Values of density of states near the Fermi level, density, formation energy and volume per atom for crystals of three elements

Each row of the table is one of 14 crystals of three elements. The columns hold density of states near the Fermi level, density, formation energy and volume per atom, and these were computed in VASP with LDA.

```
crystal,structure,DOS within 0.2 eV of the Fermi level (states/eV per atom),density (g/cm³),formation energy (eV/atom),volume per atom (Å³)
Ta3Ru5W2,P4/mmm,1.0,15.801,-0.07,14.880
TaWSi,Cmcm,0.5,14.179,0.04,15.337
Pt2SiGe,P2_1,0.3,13.343,-0.46,15.272
TaAlRu2,Heusler,0.0,12.043,-0.71,14.135
RuWN2,P3m1,0.5,11.799,-0.15,11.010
TaNbCo6,P4/mmm,1.0,11.571,-0.31,11.256
ScHgPd2,Heusler,0.6,11.504,-0.71,16.542
CuAg5Sn2,Pm,0.3,10.315,-0.01,16.910
Ni3PtGe4,R3,0.4,10.180,-0.23,13.492
ZrHfSi2,Pmmn,0.4,7.913,-0.59,17.097
GaIn3P4,I-43m,0.4,5.899,0.14,18.932
Y3ZnN,Pm-3m,0.8,5.651,-0.97,20.342
Li2NiAs2,Cmcm,0.2,4.726,-0.49,15.628
CdSiP2,P3m1,0.3,4.017,0.01,20.920
```

CdSiP2 has the largest volume per atom in the table, 20.920 Å³. At the other end, RuWN2 has the smallest volume per atom, 11.010 Å³. The density and the volume per atom tend to move in opposite directions. A crystal with a higher density usually has a smaller volume per atom. Not every pair fits. Compare Ta3Ru5W2 (density 15.801 g/cm³, volume per atom 14.880 Å³) with RuWN2 (density 11.799 g/cm³, volume per atom 11.010 Å³). The density is higher for Ta3Ru5W2, and yet the volume per atom is larger. Compare Ta3Ru5W2 with RuWN2. The atoms of Ta3Ru5W2 occupy more space, but they are heavier on average: 141.6 u against 78.2 u. Since density is the mean atomic mass over the volume per atom, Ta3Ru5W2 ends up denser. The 3 crystals that contain ruthenium have a mean volume per atom of 13.342 Å³. For the rest, the mean is 16.521 Å³. Compare TaNbCo6 with ScHgPd2. With a density of 11.571 g/cm³ and 11.504 g/cm³, the two are close. With a volume per atom of 11.256 Å³ and 16.542 Å³, they are not.